# Crystals of space group P-3m1 that contain silicon: calculated elastic constant C11, formation energy and elastic constant C33

Listed are 7 crystals of space group P-3m1 that contain silicon with their elastic constant C11, formation energy and elastic constant C33, as calculated by PET-MAD-S 1.6 in UPET.

```
crystal    C11 (GPa)  formation energy (eV/atom)  C33 (GPa)
LiCu3Si2       88.48                      0.1733     179.93
Na2PtSi2       26.36                      0.0382     313.83
SiGe          148.56                      0.0222     174.55
SrAl2GaSi      98.84                     -0.2842      92.88
ZnIr2Si2      291.73                     -0.5290     232.61
Hf2TiSi3      192.89                     -0.5505     145.76
Nb4Si2CN      285.11                     -0.7047     358.02
```

A higher formation energy mostly goes with a lower elastic constant C11. The tendency does not hold for LiCu3Si2 compared with Na2PtSi2. With formation energy values of 0.1733 eV/atom and 0.0382 eV/atom, their elastic constants C11 are 88.48 GPa and 26.36 GPa, so the elastic constant C11 of LiCu3Si2 is higher. The highest formation energy in the table is found for LiCu3Si2 (0.1733 eV/atom), the lowest for Nb4Si2CN (-0.7047 eV/atom).